Table of mean nearest-neighbour distance and density of states near the Fermi level for sheets that contain niobium

The table lists the mean nearest-neighbour distance and density of states near the Fermi level of 9 sheets that contain niobium, calculated with PBE+D3(BJ) in VASP 6.6.1.

| crystal | form | mean nearest-neighbour distance (Å) | DOS within 0.2 eV of the Fermi level (states/eV per atom) |
|---|---|---|---|
| NbSO | turned 180°, O over S | 2.218 | 1.192 |
| NbBrN | 3 layers | 2.277 | 1.153 |
| NbTeSe | 3 layers | 2.660 | 1.006 |
| TaNbTe2Se2 | single layer | 2.652 | 0.847 |
| NbO2 | single layer | 2.078 | 0.777 |
| NbW3Se4S4 | single layer | 2.461 | 0.427 |
| TaNbS2O2 | single layer | 2.187 | 0.385 |
| NbPtSnS6 | 2 layers | 2.430 | 0.360 |
| ScNbS4 | 2 layers | 2.460 | 0.108 |

Across this table, the mean nearest-neighbour distance gives no clear guide to the density of states near the Fermi level. The largest mean nearest-neighbour distance belongs to NbTeSe (2.660 Å) and the smallest to NbO2 (2.078 Å).